The following table reports calculated values of the density, maximum zone-centre phonon frequency without LO shift and density of states near the Fermi level for 6 crystals of space group P3m1 that contain phosphorus, obtained at the PBE level in the unnamed plane-wave code.

```
crystal	density (g/cm³)	max. phonon at Γ, no LO shift (cm⁻¹)	DOS within 0.2 eV of the Fermi level (states/eV per atom)
InBP2	4.237	691.5	0.1
BSbP2	4.001	623.1	0.3
In2BSb2P	5.312	495.8	0.1
AlInSbP	4.375	321.8	0.1
GaInSbP	4.941	294.2	0.2
CoCuSbP	7.133	288.0	0.5
```

The density spans the range from 4.001 g/cm³ for BSbP2 to 7.133 g/cm³ for CoCuSbP. In most of these crystals a higher maximum zone-centre phonon frequency without LO shift is matched by a lower density, although this holds as a tendency rather than a rule. A counterexample is provided by InBP2, whose maximum zone-centre phonon frequency without LO shift is higher than that of BSbP2 (691.5 cm⁻¹ against 623.1 cm⁻¹) while its density is higher (4.237 g/cm³ against 4.001 g/cm³). A mean density of 4.517 g/cm³ is found for the 3 crystals that contain boron, whereas the others reach an average of 5.483 g/cm³.